**Computed maximum shift of a host atom and outward shift of the neighbours for point defects in crystals that contain tantalum**

Here we have 18 point defects in crystals that contain tantalum, and for each one the table lists the maximum shift of a host atom and outward shift of the neighbours, all calculated with PBEsol in Quantum ESPRESSO.

| crystal | crystal structure | defect | max. shift of a host atom (Å) | mean outward shift of neighbours (Å) |
|---|---|---|---|---|
| TaNb2VO10 | P-4 | Ta-on-Nb antisite, cell of 28 atoms | 0.02 | 0.002 |
| TaC | I4/mmm | Ta vacancy, −1.6% biaxial strain in the (001) plane, cell of 31 atoms | 0.06 | 0.003 |
| TiTaWN3 | P3m1 | W-on-Ti antisite, cell of 24 atoms | 0.03 | −0.011 |
| TiTaNbN3 | Pmm2 | Ta vacancy, cell of 23 atoms | 0.14 | 0.107 |
| TaNbVC3 | P3m1 | Ta-on-Nb antisite, cell of 24 atoms | 0.09 | −0.010 |
| TaVN2 | P-6 | Ta-on-V antisite (site 1 of 3), cell of 36 atoms | 0.05 | 0.045 |
| Ta2NbN3 | P-6 | Nb vacancy, cell of 35 atoms | 0.09 | 0.056 |
| Li2TaNbO6 | R3 | Ta-on-Nb antisite, cell of 40 atoms | 0.03 | 0.001 |
| K2TaNbO6 | P4/mmm | O vacancy (next to 2 Ta), cell of 29 atoms | 0.14 | 0.135 |
| TaNb3C4 | Pm-3m | Nb vacancy, cell of 31 atoms | 0.06 | 0.008 |
| TaNb4N5 | P-6m2 | Ta vacancy, cell of 39 atoms | 0.15 | 0.078 |
| Li2TaPO6 | R3 | P vacancy, cell of 39 atoms | 1.19 | 0.133 |
| TaNbC2 | P4/mmm | Ta vacancy, cell of 31 atoms | 0.07 | 0.021 |
| NaLiTaNbO6 | C2 | O vacancy (site 1 of 3), cell of 29 atoms | 0.22 | 0.005 |
| TaNb2N3 | P-6m2 | Nb vacancy, cell of 23 atoms | 0.12 | 0.086 |
| La2TaNbO8 | P2 | La vacancy (site 2 of 2), cell of 23 atoms | 0.29 | 0.147 |
| ScTaPb2O6 | Amm2 | Pb vacancy, cell of 29 atoms | 0.65 | 0.243 |
| TaNbN2 | P-6m2 | Ta-on-Nb antisite, cell of 36 atoms | 0.01 | −0.012 |

Most of the time, the crystal with the larger maximum shift of a host atom is also the one with the larger outward shift of the neighbours. Not every pair fits. With 0.09 Å, the Ta-on-Nb antisite in TaNbVC3 has a larger maximum shift of a host atom than the Ta-on-V antisite in TaVN2 (0.05 Å), and still its outward shift of the neighbours of −0.010 Å is smaller than that of the Ta-on-V antisite in TaVN2, 0.045 Å. Look also at the O vacancy in NaLiTaNbO6 and the Nb vacancy in Ta2NbN3. With 0.22 Å against 0.09 Å, the O vacancy in NaLiTaNbO6 has the larger maximum shift of a host atom, but its outward shift of the neighbours of 0.005 Å is smaller than the 0.056 Å of the Nb vacancy in Ta2NbN3, so this pair breaks the tendency as well.